This entry records density, longitudinal speed of sound and elastic constant C12 of 7 crystals that contain scandium. The values were calculated with MACE-MPA-0, using MACE.

```
crystal	structure	density (g/cm³)	longitudinal speed of sound (km/s)	C12 (GPa)
ScGa3O6	P-3m1	5.287	7.2	160.4
ScCrO3	R32	4.320	8.5	153.4
ScCo5	P6/mmm	7.208	6.0	121.0
ScAl2GaS6	R3	3.201	6.6	75.0
Sc3AlO	Pm-3m	3.477	7.1	57.1
Sc2AlGa3P6	P31m	3.112	5.8	46.4
CaScSi	P4/nmm	2.584	5.7	24.5
```

Where the density was higher, the elastic constant C12 was mostly higher too. Against this tendency, ScCo5 had a higher density than ScGa3O6 (7.208 g/cm³ and 5.287 g/cm³) but a lower elastic constant C12 (121.0 GPa and 160.4 GPa).